## Results for films that contain nitrogen: mean nearest-neighbour distance and surface energy

Below are mean nearest-neighbour distance and surface energy of 13 films that contain nitrogen. All values come from PBEsol calculations run in the unnamed plane-wave code.

```
crystal             crystal structure    film  mean nearest-neighbour distance (Å)  surface energy (J/m²)
ZrTi2N3(10-10)                  P-3m1  10.6 Å                                2.040                    2.9
CaPdBN(100)                    P4/nmm  13.1 Å                                1.826                    1.4
MgMoN2(11-20)                P6_3/mmc   4.3 Å                                1.921                    3.2
TaMoN(101)                     P4/nmm   5.7 Å                                2.091                    3.6
AlInSbN(11-20)                   P3m1   5.8 Å                                2.100                    0.4
NaLi2Sc3N3Cl3(010)                 Cm  15.0 Å                                2.186                    1.1
TiTa2Nb2N5(100)                  C2/m   3.5 Å                                2.035                    1.9
Al2GaIn3N6(010)                    Cm  10.0 Å                                1.926                    1.6
Cs2NF(100)                       Imm2   3.7 Å                                2.642                    0.0
ZrHfCN(11-20)                     R3m   6.5 Å                                2.132                    3.3
TaCrN2(010)                        Cm   4.1 Å                                1.959                    1.7
GeN2(001)                        Pa-3   4.7 Å                                1.605                    1.8
Ti5NbN6(100)                     C2/m   9.0 Å                                2.046                    2.8
```

The mean nearest-neighbour distance ranges from 1.605 Å for GeN2(001) to 2.642 Å for Cs2NF(100). In this set, the mean nearest-neighbour distance does not follow the surface energy in any clear way.